Computed density and volume per atom for a set of crystals that contain titanium

Below we give the density and volume per atom for 15 crystals that contain titanium, as calculated with LDA in VASP. The mean atomic mass does not come from the calculations but follows directly from the formula. Volumes from LDA tend to be slightly smaller than measured ones, which makes the densities slightly too high.

\begin{tabular}{lrrrr}
\hline
crystal & structure & density (g/cm³) & volume per atom (Å³) & mean atomic mass (u) \\
\hline
TiPt3 & Cu3Au type & 18.04 & 14.6 & 158 \\
Ti2Co & cubic Laves & 6.35 & 13.5 & 52 \\
Ti2H & Pn-3m & 4.53 & 11.8 & 32 \\
TiSb2 & I4/mcm & 7.86 & 20.5 & 97 \\
TiAu & CsCl type & 12.52 & 16.2 & 122 \\
Ti3In & Fm-3m & 6.38 & 16.8 & 65 \\
TiBeB & P-6m2 & 4.02 & 9.3 & 23 \\
TiTe2 & CdI2 type & 6.82 & 24.6 & 101 \\
Ti3Sn & ReO3 type & 3.37 & 32.3 & 66 \\
TiSe2 & CdI2 type & 5.75 & 19.8 & 69 \\
Ti3Si & P6\_3/mmc & 4.86 & 14.7 & 43 \\
TiAl & WC type & 3.95 & 15.7 & 37 \\
Ti3Zn & Cu3Au type & 5.81 & 14.9 & 52 \\
Ti3S2 & R32 & 4.43 & 15.6 & 42 \\
Ti2AlC & P6\_3/mmc & 4.21 & 13.3 & 34 \\
\hline
\end{tabular}

The mean atomic mass and the density follow a common trend: where the mean atomic mass is higher, the density is usually higher too. Ti3Sn and Ti2H illustrate a departure: the mean atomic mass is 66 u for Ti3Sn and 32 u for Ti2H, but the density of Ti3Sn (3.37 g/cm³) is lower than that of Ti2H (4.53 g/cm³). Ti3Sn contains heavier atoms than Ti2H yet has the lower density. The reason is the space each atom occupies, 32.3 Å³ for Ti3Sn against 11.8 Å³ for Ti2H, because density is the mean atomic mass divided by this volume. TiPt3 has the highest density in the table (18.04 g/cm³), and Ti3Sn has the lowest density (3.37 g/cm³).